Below are 15 films with (11-20) faces. For each, the surface energy and mean nearest-neighbour distance were calculated. The calculations used PET-MAD-S 1.6 in UPET.

```
crystal           crystal structure    film  surface energy (J/m²)  mean nearest-neighbour distance (Å)
ScInTe2(11-20)                 R-3m  10.4 Å                   0.47                               2.9450
CdHg2Se3(11-20)                P3m1   8.7 Å                   0.25                               2.5979
Mg2PCl(11-20)                  P3m1   7.9 Å                   0.68                               2.4635
InBSb2(11-20)                  P3m1   8.1 Å                   0.25                               2.4068
Al2In3As5(11-20)                R3m   8.4 Å                   0.62                               2.5243
NbW2CN2(11-20)                P-6m2   4.3 Å                   3.16                               2.0880
Ag2F(11-20)               CdI2 type   4.6 Å                   0.78                               2.3990
Ga2AsN(11-20)                  P3m1   5.4 Å                   0.40                               2.0281
ZnSnTeC(11-20)                  R3m   7.6 Å                   0.62                               2.1756
SrAlGe(11-20)                 P-6m2   8.7 Å                   0.92                               2.7767
GaBSbN(11-20)                  P3m1   3.4 Å                   0.07                               1.7321
Lu(11-20)                       hcp   8.6 Å                   1.27                               3.3317
Si4GeC(11-20)                  P3m1   7.3 Å                   1.32                               2.1032
AlAs(11-20)                wurtzite   4.0 Å                   0.65                               2.3927
YBiO3(11-20)                   P3m1   7.5 Å                   0.64                               2.1490
```

In mean nearest-neighbour distance, Lu(11-20) leads the table with 3.3317 Å. GaBSbN(11-20) comes last with 1.7321 Å. Here the mean nearest-neighbour distance does not follow the surface energy in any clear pattern.